**Calculated minimum direct gaps for crystals that contain zinc**

This page collects calculated minimum direct gaps for 13 crystals that contain zinc. The calculations used HSE06@PBE in GPAW. All calculations start from structures relaxed with r2SCAN. The mean atomic mass follows directly from each formula.

```
crystal             mean atomic mass (u)  minimum direct gap (eV)
MgZnCdHg3Te6 (P1)                  130.8                      0.9
ZnPbTeSe (P3m1)                    119.8                      1.6
MgZnCd2Te4 (Cm)                    103.1                      1.8
Zn2HgS3 (P3m1)                      71.3                      1.3
Mg3Zn2Pb3S8 (C2/m)                  67.6                      2.0
ZnAg2SnS4 (I-42m)                   66.0                      1.3
Zn2CdSeS2 (I-4m2)                   64.4                      2.3
K4ZnAs2 (R-3m)                      53.1                      1.4
Zn5CdS6 (P3m1)                      52.6                      2.6
CaZn2P2 (P-3m1)                     46.6                      1.9
ZnCdGe2O6 (R3)                      41.9                      3.8
ZnAl2SnN4 (Pm)                      36.8                      2.2
Zn2Al3GaO8 (Cm)                     29.2                      4.3
```

The largest minimum direct gap in the table belongs to Zn2Al3GaO8, at 4.3 eV. The smallest belongs to MgZnCdHg3Te6, at 0.9 eV. Crystals with a higher mean atomic mass mostly have a smaller minimum direct gap. An example against the trend: MgZnCd2Te4 has a mean atomic mass of 103.1 u, ZnAg2SnS4 one of 66.0 u. The minimum direct gap of MgZnCd2Te4 is 1.8 eV, which is larger than 1.3 eV for ZnAg2SnS4. Among the entries, 3 contain tellurium. Their minimum direct gap averages 1.4 eV, while the other crystals average 2.3 eV.